Table of density of states near the Fermi level and mean nearest-neighbour distance for films with (001) faces

Below are the density of states near the Fermi level and mean nearest-neighbour distance of 20 films with (001) faces. They were calculated, not measured. The method was PBEsol, and the program was the unnamed code.

| crystal | crystal structure | film | DOS within 0.2 eV of the Fermi level (states/eV per atom) | mean nearest-neighbour distance (Å) |
|---|---|---|---|---|
| CrB(001) | Cmcm | 11.6 Å | 0.73 | 1.94 |
| TiC(001) | rock salt | 4.3 Å | 0.21 | 2.09 |
| HfTi2C3(001) | – | 13 Å, Hf at the surface | 0.17 | 2.13 |
| HfN(001) | rock salt | 13.5 Å | 0.27 | 2.20 |
| Co3Se3S(001) | – | 11 Å, S at the surface | 0.93 | 2.21 |
| NiSi(001) | P2_13 | 4.5 Å | 0.40 | 2.27 |
| Th3Y2N5(001) | – | 13 Å, Y at the surface | 0.22 | 2.36 |
| TiNiSi(001) | Pnma | 13.9 Å | 0.70 | 2.37 |
| Co(001) | fcc | 13.9 Å | 1.14 | 2.42 |
| ThN(001) | rock salt | 7.7 Å | 0.37 | 2.50 |
| Ti2VSi2Ge(001) | – | 9 Å, V at the surface | 0.95 | 2.50 |
| HfTiSi4(001) | C2/m | 19.2 Å | 0.28 | 2.50 |
| AlAs(001) | rock salt | 10.5 Å | 0.37 | 2.55 |
| Cu3Sn(001) | Pmmn | 9.6 Å | 0.38 | 2.56 |
| LuS(001) | rock salt | 15.9 Å | 0.34 | 2.59 |
| AlPd8(001) | I4/mmm | 7.7 Å | 1.18 | 2.63 |
| LuYS2(001) | – | 11 Å, Y at the surface | 0.48 | 2.67 |
| AlGaAu(001) | – | 9 Å, Ga at the surface | 0.33 | 2.74 |
| YP(001) | rock salt | 11.2 Å | 0.09 | 2.76 |
| MgHg2(001) | C2/m | 13.5 Å | 0.36 | 2.90 |

AlPd8(001) has the highest density of states near the Fermi level of the table, 1.18 states/eV per atom. YP(001) has the lowest, 0.09 states/eV per atom. No clear tendency links the density of states near the Fermi level to the mean nearest-neighbour distance here. The 3 crystals that contain hafnium have a mean density of states near the Fermi level of 0.24 states/eV per atom. The others have a mean of 0.54 states/eV per atom.